Here you find 10 crystals that contain gallium with their density and volume per atom, each calculated with WC in SIESTA.

| crystal | density (g/cm³) | volume per atom (Å³) |
|---|---|---|
| AlGa2N3 (P3m1) | 5.144 | 11.2 |
| LiGa3In3Bi (P4mm) | 7.096 | 22.5 |
| RbGaTe2 (P6_3/mmc) | 5.299 | 32.2 |
| GaP (wurtzite) | 4.080 | 20.5 |
| GaTlTe2 (I4/mcm) | 7.315 | 30.0 |
| Al3GaOs2 (C2) | 10.502 | 14.0 |
| ScGa3O6 (R3) | 5.631 | 10.3 |
| AlGaCu2S4 (I-4) | 3.944 | 18.5 |
| ScAlGaInSe6 (R3) | 5.266 | 23.0 |
| Ga2Se3 (R-3c) | 5.695 | 21.9 |

The volume per atom goes up and down with no clear dependence on the density. Density equals the mean atomic mass divided by the volume per atom. With the mass in u and the volume in Å³, multiply by 1.6605 to get g/cm³. Of all entries, Al3GaOs2 shows the highest density (10.502 g/cm³) and AlGaCu2S4 the lowest (3.944 g/cm³). A similar density does not guarantee a similar volume per atom: ScGa3O6 and Ga2Se3 have 5.631 g/cm³ and 5.695 g/cm³, but 10.3 Å³ and 21.9 Å³.